The table below lists the maximum atomic spin moment, volume per atom and formation energy of 10 crystals of space group Immm, as calculated with PBE+U in VASP. It should be kept in mind that the mean atomic mass depends only on the formula and is not a computed result.

| crystal | max. spin moment of an atom (μB) | volume per atom (Å³) | formation energy (eV/atom) | mean atomic mass (u) |
|---|---|---|---|---|
| BaCaV2O7 | 0.0 | 12.8 | -2.787 | 36 |
| Ba2SrNi2O5 | 1.7 | 16.1 | -2.169 | 56 |
| LuCo7O12 | 2.0 | 9.1 | -1.588 | 39 |
| Na2La2Cr3O10 | 2.3 | 12.1 | -2.584 | 38 |
| Ca3Fe2O5 | 3.7 | 13.1 | -2.533 | 31 |
| SrCa2Fe2O5 | 3.7 | 13.8 | -2.509 | 36 |
| Cr2CoTeO6 | 3.8 | 12.0 | -1.162 | 39 |
| Eu3Zn7Ir4 | 6.7 | 20.4 | -0.273 | 120 |
| EuPdGe2 | 6.7 | 21.3 | -0.634 | 101 |
| GdFe6Os4Mo2 | 7.0 | 14.9 | 0.048 | 111 |

The largest maximum atomic spin moment in the table is found for GdFe6Os4Mo2, at 7.0 μB, and the smallest maximum atomic spin moment for BaCaV2O7, at 0.0 μB. On the whole, a higher formation energy is accompanied by a larger maximum atomic spin moment, though some exceptions occur. If LuCo7O12 is compared with Ca3Fe2O5, the tendency is seen to be reversed. The formation energy of LuCo7O12 (-1.588 eV/atom) is higher than that of Ca3Fe2O5 (-2.533 eV/atom), whereas its maximum atomic spin moment (2.0 μB) is smaller than that of Ca3Fe2O5 (3.7 μB). Another case of this kind is found when Ba2SrNi2O5 is compared with Na2La2Cr3O10. The higher formation energy belongs to Ba2SrNi2O5 (-2.169 eV/atom versus -2.584 eV/atom), but a maximum atomic spin moment of 1.7 μB is obtained for it, which is smaller than the 2.3 μB of Na2La2Cr3O10. A mean maximum atomic spin moment of 2.5 μB is obtained for the 7 crystals that contain oxygen, and one of 6.8 μB for the rest.